Calculated values of maximum shift of a host atom and defect formation energy for 12 point defects in crystals that contain tin follow. Method: SevenNet-0+D3(BJ). Program: SevenNet 0.13.0.

| crystal | crystal structure | defect | max. shift of a host atom (Å) | defect formation energy (eV) |
|---|---|---|---|---|
| SnO2 | Pbca | Sn interstitial, cell of 49 atoms | 0.670 | 3.8 |
| HfSnO4 | Cm | Hf-on-Sn antisite (site 2 of 2), cell of 36 atoms | 0.036 | -5.7 |
| HfSnSe3S | P3m1 | S vacancy, cell of 23 atoms | 0.185 | 3.6 |
| Al2CdSnO6 | P-3m1 | Li interstitial, cell of 31 atoms | 2.194 | -2.4 |
| Si3SnO8 | C2 | Si vacancy (site 1 of 2), cell of 23 atoms | 0.538 | 15.6 |
| MgZnSn2O6 | R3 | Zn-on-Sn antisite (site 2 of 2), cell of 40 atoms | 0.210 | 3.9 |
| ZnSnO3 | R32 | Zn-on-Sn antisite, cell of 40 atoms | 0.166 | 3.7 |
| SnSe2 | CdI2 type | Se interstitial, cell of 28 atoms | 0.669 | 1.7 |
| SnS2 | CdI2 type | Sn interstitial, cell of 28 atoms | 0.446 | 1.8 |
| Zr2Sn2Se3S5 | Cm | Se-on-Sn antisite (next to 5 S and 1 Se), cell of 24 atoms | 0.216 | 2.1 |
| SiGeSn2O8 | Cmm2 | O interstitial, cell of 25 atoms | 0.520 | 2.3 |
| Ba2TiSnO6 | Fm-3m | O vacancy, cell of 29 atoms | 0.286 | 3.9 |

The highest defect formation energy belongs to the Si vacancy in Si3SnO8, at 15.6 eV. The lowest defect formation energy belongs to the Hf-on-Sn antisite in HfSnO4, at -5.7 eV. No trend links the maximum shift of a host atom to the defect formation energy among the listed crystals.

All defects are taken as neutral, with energies for atoms exchanged with the pure elements.